Table of formation energy and density of states near the Fermi level for crystals that contain indium

The following table holds results for 14 crystals that contain indium, namely their formation energy and density of states near the Fermi level. These were computed with LDA in VASP.

\begin{tabular}{lrrr}
\hline
crystal & structure & formation energy (eV/atom) & DOS within 0.2 eV of the Fermi level (states/eV per atom) \\
\hline
Al2In2Sb3P & R3m & -0.1237 & 0.1 \\
GaIn2Sb2As & P3m1 & -0.0686 & 0.1 \\
SrIn2 & P6\_3/mmc & -0.5684 & 0.1 \\
InGeBiS4 & I-4m2 & -0.3758 & 0.1 \\
Lu3In2P5 & C2/m & -0.8804 & 0.1 \\
In4As3N & Amm2 & -0.0497 & 0.2 \\
In2AgAuPt4 & P4/mmm & -0.3350 & 0.2 \\
In2SiS & R3m & -0.1122 & 0.2 \\
InCoTeSe & P3m1 & -0.2372 & 0.4 \\
InCuSn2 & P4/mmm & 0.2199 & 0.4 \\
InNi & P6/mmm & -0.2477 & 0.5 \\
In4Ni3 & I4/mmm & -0.0907 & 0.5 \\
TiInO3 & R3c & -2.5402 & 0.6 \\
Ce3In & Cu3Au type & -0.1296 & 3.5 \\
\hline
\end{tabular}

The two ends of the formation energy column are InCuSn2, whose value of 0.2199 eV/atom is the highest, and TiInO3, whose value of -2.5402 eV/atom is the lowest. In this table, the formation energy and the density of states near the Fermi level show no clear relation to each other.